Calculated bulk modulus, volume per atom and effective hole mass of crystals that contain tin

In the table below are the bulk modulus, volume per atom and effective hole mass of 7 crystals that contain tin. These values were not taken from elsewhere but calculated by us with r2SCAN in the unnamed plane-wave code. Calculations of this kind do not show whether all of these crystals can actually be made, and some of them exist only on paper.

| crystal | structure | bulk modulus (GPa) | volume per atom (Å³) | hole mass (mₑ) |
|---|---|---|---|---|
| Sc4Au4Ge3Sn | P-43m | 105.55 | 20.8 | 0.242 |
| Si3SnO8 | P2/m | 282.40 | 8.8 | 1.335 |
| Zr2GeSnO8 | I-42m | 216.52 | 10.9 | 2.072 |
| Si2GeSnO8 | P2/m | 270.68 | 9.2 | 1.331 |
| SiGeSnO6 | P1 | 33.22 | 14.4 | 3.742 |
| K2GeSnSb2 | P3m1 | 25.79 | 34.5 | 0.299 |
| CsSnBr3 | cubic perovskite | 22.10 | 39.5 | 0.064 |

Among these crystals, Si3SnO8 has the highest bulk modulus, at 282.40 GPa, while CsSnBr3 has the lowest, at 22.10 GPa. On the whole, crystals with a larger volume per atom tend to have a lower bulk modulus, although the trend is not without exceptions. Against this trend, Sc4Au4Ge3Sn combines a larger volume per atom than SiGeSnO6 (20.8 Å³ versus 14.4 Å³) with a bulk modulus that is higher (105.55 GPa versus 33.22 GPa). On average, the bulk modulus is 200.70 GPa among the 4 crystals that contain oxygen, compared with 51.15 GPa among the rest of the table.